Calculations with PBEsol in VASP were carried out for 11 crystals that contain oxygen, and the resulting reflectance at 589 nm, density, band gap and volume per atom are tabulated below. The band gaps from PBEsol are, as a rule, smaller than measured band gaps.

```
crystal	structure	reflectance at 589 nm (%)	density (g/cm³)	band gap (eV)	volume per atom (Å³)
BaW2O6	P-31m	7.39	7.26	0.000	15.281
BaSrBi2O6	Cm	13.71	7.69	0.154	15.965
LuYO3	Pnma	14.46	7.78	4.221	13.313
BaO	NiAs type	16.11	6.41	2.434	19.861
CuCNO	P6_3mc	16.51	3.68	1.351	11.911
CeGaO3	cubic perovskite	17.33	7.53	0.000	11.367
Zr3HfO8	I-42m	17.60	7.28	4.090	11.021
Bi2TeO6	Cmce	22.80	8.83	1.329	13.405
Ta2PdO6	P-42_1m	25.55	8.77	0.000	11.877
WO2	Pbca	29.80	10.90	0.000	10.960
NbO2	Pbca	41.87	6.03	0.000	11.466
```

As a rule, though not without exceptions, the volume per atom is smaller for those crystals whose reflectance at 589 nm is higher. Exceptions do occur. For BaO, a reflectance at 589 nm of 16.11 % is found together with a volume per atom of 19.861 Å³, and for BaW2O6, a reflectance at 589 nm of 7.39 % together with a volume per atom of 15.281 Å³. Thus BaO has the higher reflectance at 589 nm, but its volume per atom is larger.

Likewise, the tendency is not followed by Bi2TeO6 and CuCNO. For Bi2TeO6, a reflectance at 589 nm of 22.80 % is found, against 16.51 % for CuCNO, while the volume per atom of Bi2TeO6 (13.405 Å³) is larger than that of CuCNO (11.911 Å³). For the 3 crystals that contain barium, the reflectance at 589 nm averages 12.40 %. The remaining crystals average 23.24 %. The highest reflectance at 589 nm in the table is found for NbO2, at 41.87 %, and the lowest reflectance at 589 nm for BaW2O6, at 7.39 %.